Calculations with LDA, run in FLEUR MaX-R8.1, supply the minimum direct gaps of the 7 crystals that contain copper in the table. The crystal structures rest on a relaxation with HSE06, carried out before the present calculations. The mean atomic mass does not come from the calculations but follows directly from the formula.

| crystal | structure | minimum direct gap (eV) | mean atomic mass (u) |
|---|---|---|---|
| TiCu2HgS4 | I-42m | 0.392 | 63.0 |
| Zn2GaCuTe4 | I-42m | 0.479 | 96.8 |
| AlCuO2 | R-3m | 2.554 | 30.6 |
| Al3CuP2Se2 | P-4m2 | 0.955 | 45.5 |
| Al3CuP2S2 | P-4m2 | 1.264 | 33.8 |
| GaCuS2 | I-42d | 0.699 | 49.3 |
| GaCuS2 | R-3m | 1.294 | 49.3 |

TiCu2HgS4 has the smallest minimum direct gap of the set and AlCuO2 the largest, with 0.392 eV and 2.554 eV. The table shows a tendency for the minimum direct gap to decrease as the mean atomic mass increases. GaCuS2 (R-3m) and Al3CuP2Se2 run against this trend: GaCuS2 (R-3m) has the higher mean atomic mass (49.3 u against 45.5 u), yet its minimum direct gap is larger, 1.294 eV against 0.955 eV. Of the crystals in the table, 3 contain aluminium. Their mean minimum direct gap is 1.591 eV, against 0.716 eV for the remainder.